Computed values of the minimum direct gap and lattice parameter a are given for 6 crystals of space group Cmmm that contain fluorine. We used PBE within Quantum ESPRESSO.

```json
[
  {"crystal": "CaMgF4", "minimum direct gap (eV)": 6.7, "a (Å)": 6.9687},
  {"crystal": "Sr3PbF8", "minimum direct gap (eV)": 5.3, "a (Å)": 8.3273},
  {"crystal": "Ca3PbF8", "minimum direct gap (eV)": 5.1, "a (Å)": 7.9650},
  {"crystal": "MgZnF4", "minimum direct gap (eV)": 4.9, "a (Å)": 6.7023},
  {"crystal": "Mg3PbF8", "minimum direct gap (eV)": 3.9, "a (Å)": 7.7976},
  {"crystal": "MgHgF4", "minimum direct gap (eV)": 2.3, "a (Å)": 7.2026}
]
```

The lattice parameter a spans from 6.7023 Å for MgZnF4 to 8.3273 Å for Sr3PbF8. No systematic dependence of the minimum direct gap on the lattice parameter a appears in these data. Moving one element down its group gives Mg3PbF8 7.7976 Å, Ca3PbF8 7.9650 Å, Sr3PbF8 8.3273 Å. The lattice parameter a increases steadily. The 3 crystals that contain lead have a mean lattice parameter a of 8.0300 Å. The remaining crystals average 6.9579 Å.